This table gives calculated values of the formation energy, Fermi velocity and density of states near the Fermi level for 13 crystals of space group P4/mmm. The calculations used PBEsol and were carried out in GPAW.

```
crystal  formation energy (eV/atom)  mean Fermi velocity (×10⁵ m/s)  DOS within 0.2 eV of the Fermi level (states/eV per atom)
MnCo3                          0.10                             2.0                                                       1.25
ScTa                           0.22                             3.5                                                       1.18
Hf2NiIr                       -0.64                             3.6                                                       0.82
Sc2CoSn                       -0.50                             4.1                                                       0.59
TaTeF2                        -1.66                             5.0                                                       0.52
Hg2SeS                        -0.11                             5.9                                                       0.45
InNiCu2                       -0.05                             6.0                                                       0.48
ZnHgS2                        -0.26                             6.6                                                       0.27
CaCuSe2                       -0.89                             6.7                                                       0.32
ZnPbSeS                       -0.35                             7.3                                                       0.22
Cu2AgPd                       -0.04                             8.2                                                       0.29
HgSiSb2                        0.25                             9.5                                                       0.42
Ga2InCu                        0.10                            12.1                                                       0.42
```

The density of states near the Fermi level and the Fermi velocity vary largely in opposite directions: a higher density of states near the Fermi level usually coincides with a lower Fermi velocity. HgSiSb2 and ZnHgS2 do not follow the tendency. The density of states near the Fermi level is 0.42 states/eV per atom for HgSiSb2 and 0.27 states/eV per atom for ZnHgS2, so higher for HgSiSb2, while the Fermi velocity of HgSiSb2 (9.5 ×10⁵ m/s) is higher than that of ZnHgS2 (6.6 ×10⁵ m/s).